**Calculated ionisation energy and minimum direct gap for films with (11-20) faces that contain arsenic**

For 12 films with (11-20) faces that contain arsenic, the ionisation energy and minimum direct gap were calculated with PBE using GPAW, and the results are collected in the table below.

```
crystal,crystal structure,film,ionisation energy (eV),minimum direct gap (eV)
RbAsF6(11-20),R-3,7.8 Å,9.419,5.178
PbSbAsO6(11-20),P312,5.2 Å,6.724,2.886
Al2BAs3(11-20),P3m1,3.8 Å,5.469,1.595
In2BAs3(11-20),P3m1,4.1 Å,5.251,1.478
GaAlAs2(11-20),P3m1,10.1 Å,5.266,1.450
Al8BiSbAs4P2(11-20),–,"8 Å, Bi at the surface",5.014,1.211
In2AsP(11-20),P3m1,10.7 Å,5.134,0.964
AlIn2As2P(11-20),P3m1,6.3 Å,5.174,0.766
AlGaInAs3(11-20),P3m1,6.3 Å,5.118,0.687
AlGa3SbAs3(11-20),P3m1,6.2 Å,5.130,0.644
Mg2Sn2As3P(11-20),–,"9 Å, P at the surface",5.134,0.642
AlIn2SbAs2(11-20),P3m1,6.6 Å,5.007,0.584
```

The highest ionisation energy in the table belongs to RbAsF6(11-20) (9.419 eV). The lowest ionisation energy belongs to AlIn2SbAs2(11-20) (5.007 eV). Crystals with a larger minimum direct gap tend, on the whole, to have a higher ionisation energy as well. An exception is Al8BiSbAs4P2(11-20) compared with Mg2Sn2As3P(11-20): although the minimum direct gap of Al8BiSbAs4P2(11-20) is larger (1.211 eV against 0.642 eV), its ionisation energy is lower (5.014 eV against 5.134 eV).